# Calculated mean nearest-neighbour distance and formation energy of crystals that contain yttrium

For 10 crystals that contain yttrium, the mean nearest-neighbour distance and formation energy given below were obtained from optB88-vdW calculations performed with SIESTA. The mean atomic mass was obtained from the formula and not from the calculations.

| crystal | structure | mean nearest-neighbour distance (Å) | formation energy (eV/atom) | mean atomic mass (u) |
|---|---|---|---|---|
| Y2Si2O7 | C2/m | 1.7588 | -3.460 | 31.5 |
| YScAl2O6 | P-3m1 | 1.9427 | -3.589 | 28.4 |
| Y2ZrPbO6 | R32 | 2.1326 | -3.141 | 57.2 |
| RbYCdN2 | P222 | 2.4941 | -0.556 | 63.0 |
| Y4PN3 | Pm-3m | 2.5673 | -1.824 | 53.6 |
| LiYZn4Ge4 | P4mm | 2.6162 | -0.186 | 64.8 |
| YS | rock salt | 2.7664 | -2.356 | 60.5 |
| YScIr4 | F-43m | 2.7977 | -0.844 | 150.5 |
| Y2CoAg | P4/mmm | 2.9522 | -0.306 | 86.2 |
| YSb | rock salt | 3.0979 | -1.258 | 105.3 |

For most of the crystals, a higher mean atomic mass goes together with a higher formation energy. An exception is YScIr4: its mean atomic mass (150.5 u) is higher than that of LiYZn4Ge4 (64.8 u), yet its formation energy (-0.844 eV/atom) is lower than that of LiYZn4Ge4 (-0.186 eV/atom). YSb and RbYCdN2 likewise do not follow the tendency. With 105.3 u, the mean atomic mass of YSb is higher than the 63.0 u of RbYCdN2, but its formation energy (-1.258 eV/atom) is lower than that of RbYCdN2 (-0.556 eV/atom). Among the crystals considered, LiYZn4Ge4 has the highest formation energy (-0.186 eV/atom) and YScAl2O6 the lowest (-3.589 eV/atom).